Computed formation energy and band gap of crystals that contain barium

Listed here are 6 crystals that contain barium together with their formation energy and band gap. The calculations used r2SCAN as implemented in GPAW 26.7.0. Only the mean atomic mass is not calculated. It is fixed by the formula.

```
crystal     structure  formation energy (eV/atom)  mean atomic mass (u)  band gap (eV)
BaPt2B2        I4/mmm                       -0.40                109.82          0.000
BaAg2GeSe4      I-42m                       -0.84                 92.70          0.355
BaPtSi          P2_13                       -1.05                120.17          0.000
BaSrS3         I4_1md                       -1.88                 64.23          1.788
Ba3HfPb2O9     P4/mmm                       -2.48                 76.59          0.000
BaSrHf2O6      P4/mmm                       -3.62                 67.79          4.212
```

Crystals with a larger band gap mostly have a lower mean atomic mass. The trend does not hold for BaAg2GeSe4 and Ba3HfPb2O9. Although the band gap of BaAg2GeSe4 is larger (0.355 eV versus 0.000 eV), its mean atomic mass is higher (92.70 u versus 76.59 u).